For 6 lead-doped crystals that contain carbon, the change in volume per atom, distance to the site's neighbours and density of states near the Fermi level were calculated with PBEsol, using Quantum ESPRESSO 7.5, and are given below.

\begin{tabular}{lrrrrr}
\hline
crystal & crystal structure & defect & change in volume (\%) & mean distance to neighbours (Å) & DOS within 0.4 eV of the Fermi level (states/eV per atom) \\
\hline
TiNbInC & P-6m2 & Pb-doped, cell of 32 atoms & 0.37 & 3.071 & 0.396 \\
Ti2GaC & P6\_3/mmc & Pb-doped, cell of 32 atoms & 1.59 & 2.971 & 0.356 \\
Zr2SeC & R-3m & Pb-doped, cell of 28 atoms & 2.33 & 2.501 & 0.299 \\
ZrTiCN & P4/mmm & Pb-doped, cell of 32 atoms & 3.64 & 2.459 & 0.323 \\
Zr3CN2 & P-3m1 & Pb-doped, cell of 24 atoms & 3.45 & 2.457 & 0.244 \\
TaVC2 & R-3m & Pb-doped, cell of 28 atoms & 2.96 & 2.312 & 0.409 \\
\hline
\end{tabular}

The distance to the site's neighbours ranged from 2.312 Å for Pb-doped TaVC2 to 3.071 Å for Pb-doped TiNbInC. Where the distance to the site's neighbours was larger, the change in volume per atom was usually smaller. Pb-doped ZrTiCN and Pb-doped TaVC2 went against this. With a distance to the site's neighbours of 2.459 Å, Pb-doped ZrTiCN exceeded Pb-doped TaVC2, at 2.312 Å, yet the change in volume per atom of Pb-doped ZrTiCN was 3.64 % and thus larger than the 2.96 % of Pb-doped TaVC2. Of the crystals in the table, 3 contain titanium. Their distance to the site's neighbours averaged 2.834 Å, whereas the others averaged 2.423 Å.